# Data on films with (11-20) faces: mean nearest-neighbour distance and surface energy

This table gives mean nearest-neighbour distance and surface energy for 11 films with (11-20) faces. They were computed in UPET at the PET-OMAD-S level.

| crystal | crystal structure | film | mean nearest-neighbour distance (Å) | surface energy (J/m²) |
|---|---|---|---|---|
| CdTe(11-20) | wurtzite | 4.6 Å | 2.75 | 0.21 |
| HgCdTe2(11-20) | P3m1 | 4.5 Å | 2.74 | 0.17 |
| CaGaAgSb2(11-20) | P3m1 | 4.5 Å | 2.73 | 0.42 |
| In2SbP(11-20) | R3m | 6.6 Å | 2.61 | 0.49 |
| AlCu(11-20) | WC type | 5.5 Å | 2.46 | 1.27 |
| CuRu3(11-20) | P-6m2 | 4.1 Å | 2.45 | 3.05 |
| Al3Ga2AsP4(11-20) | R3m | 3.9 Å | 2.31 | 0.76 |
| In2AsN(11-20) | P3m1 | 5.9 Å | 2.24 | 0.47 |
| TaMoCN(11-20) | P-6m2 | 5.4 Å | 2.09 | 1.41 |
| Si3C(11-20) | R3m | 6.6 Å | 1.98 | 1.04 |
| CoAgO2(11-20) | R-3m | 4.3 Å | 1.88 | 1.58 |

CuRu3(11-20) has the highest surface energy, 3.05 J/m², while HgCdTe2(11-20) has the lowest, 0.17 J/m². Across the table, the mean nearest-neighbour distance tends to be smaller in crystals whose surface energy is higher. Compare CuRu3(11-20) and Si3C(11-20): the surface energy is 3.05 J/m² for CuRu3(11-20) and 1.04 J/m² for Si3C(11-20), while the mean nearest-neighbour distance is 2.45 Å and 1.98 Å. So the crystal with the higher surface energy here has the larger mean nearest-neighbour distance. AlCu(11-20) and In2AsN(11-20) also break the tendency: AlCu(11-20) has the higher surface energy (1.27 J/m² against 0.47 J/m²), yet its mean nearest-neighbour distance is larger (2.46 Å against 2.24 Å).